**Density of states near the Fermi level, net spin moment per atom and degree of spin polarisation near the Fermi level for crystals that contain iron**

For 9 crystals that contain iron, the table shows density of states near the Fermi level, net spin moment per atom and degree of spin polarisation near the Fermi level. These are results of WC calculations run in SIESTA. Geometries come from an earlier relaxation with PBEsol. Mean atomic mass is not a calculated result. It follows from the formula.

| crystal | structure | DOS within 0.2 eV of the Fermi level (states/eV per atom) | net moment per atom (μB) | degree of spin polarisation (%) | mean atomic mass (u) |
|---|---|---|---|---|---|
| FeNi | CsCl type | 1.5 | 1.749 | 81 | 57 |
| Fe2Ni3Pt | P4/mmm | 1.0 | 1.251 | 56 | 80 |
| MnFe2Co | P4/mmm | 1.0 | 1.850 | 15 | 56 |
| MnFe7 | Cmmm | 1.0 | 1.981 | 47 | 56 |
| Fe3Cu | Cmmm | 0.9 | 1.797 | 25 | 58 |
| FeRhGe | P-62m | 0.7 | 0.972 | 65 | 77 |
| MnFeNi3Pd3 | Pmmm | 0.7 | 1.212 | 42 | 76 |
| Fe3Co2Pd | P4/mmm | 0.6 | 2.015 | 56 | 65 |
| Fe3Sn | P6_3/mmc | 0.6 | 1.704 | 4 | 72 |

Broadly, as the mean atomic mass rises here, the net spin moment per atom falls. One exception: Fe3Co2Pd has a higher mean atomic mass than FeNi, 65 u against 57 u, but a larger net spin moment per atom, 2.015 μB against 1.749 μB. The net spin moment per atom ranges from 0.972 μB for FeRhGe to 2.015 μB for Fe3Co2Pd.